The table below lists the energy above the bulk and density of states near the Fermi level of 15 sheets that contain copper, all calculated with PBE+D3(BJ) in VASP 6.6.1.

| crystal | form | energy above the bulk (J/m²) | DOS within 0.2 eV of the Fermi level (states/eV per atom) |
|---|---|---|---|
| GaCuTeS | single layer | 0.44 | 0.426 |
| CuSn3O4 | 3 layers | 0.47 | 0.213 |
| MgCuBr3Cl | 2 layers | 0.23 | 0.387 |
| AlCuAsI | single layer | 0.60 | 0.638 |
| Ni3CuI8 | single layer | 0.31 | 0.461 |
| CuBr2 | 4 layers | 0.31 | 0.685 |
| GaCuSb2Se5 | single layer | 0.43 | 0.202 |
| Cu2Sb2Se5 | 2 layers | 0.46 | 0.600 |
| ZnCuAsBr | 2 layers | 0.33 | 0.250 |
| Mg3CuCl8 | single layer | 0.21 | 0.398 |
| CuSnO2 | 4 layers | 0.40 | 0.353 |
| Al2CuS4 | single layer | 0.80 | 0.351 |
| CuTe | single layer | 0.57 | 0.316 |
| Cu2TeSe | 2 layers | 0.62 | 0.405 |
| ScCuAsCl | 2 layers | 0.42 | 0.949 |

Of all the crystals in the table, ScCuAsCl shows the highest density of states near the Fermi level (0.949 states/eV per atom) and GaCuSb2Se5 the lowest (0.202 states/eV per atom). No evident connection between the energy above the bulk and the density of states near the Fermi level emerges from these data. Among the 3 crystals that contain arsenic, the density of states near the Fermi level averages 0.612 states/eV per atom, whereas the others give a mean of 0.400 states/eV per atom.